Crystals of space group P4/mmm: density, maximum zone-centre phonon frequency without LO shift and minimum optical phonon frequency

For 11 crystals of space group P4/mmm, the following table gives the density, maximum zone-centre phonon frequency without LO shift and minimum optical phonon frequency as calculated with PBEsol in Quantum ESPRESSO.

| crystal | density (g/cm³) | max. phonon at Γ, no LO shift (cm⁻¹) | min. optical phonon at Γ (cm⁻¹) |
|---|---|---|---|
| TiVC2 | 5.50 | 694 | 292.45 |
| Al2CoCu | 6.10 | 365 | 158.21 |
| Al2NiRh | 7.17 | 401 | 154.34 |
| TiTaNbAl5 | 5.95 | 333 | 136.09 |
| NbRu | 10.40 | 157 | 135.38 |
| YSc5N6 | 4.69 | 612 | 113.58 |
| GaH2F | 3.29 | 1741 | 98.89 |
| Cd2Rh | 8.92 | 228 | 80.78 |
| AlCuIr2 | 15.15 | 323 | 73.25 |
| InH2F | 3.70 | 1627 | 70.87 |
| Ge2SeS | 5.24 | 129 | -113.21 |

The density ranges from 3.29 g/cm³ for GaH2F up to 15.15 g/cm³ for AlCuIr2. On the whole, crystals with a higher maximum zone-centre phonon frequency without LO shift have a lower density, though not every pair follows this. Not every crystal fits, though. Al2NiRh has a higher maximum zone-centre phonon frequency without LO shift than Ge2SeS (401 cm⁻¹ against 129 cm⁻¹), yet a higher density (7.17 g/cm³ against 5.24 g/cm³). A quick reminder about the phonon frequencies listed here: a negative entry marks an imaginary frequency, and that tells us the structure is not stable in this form.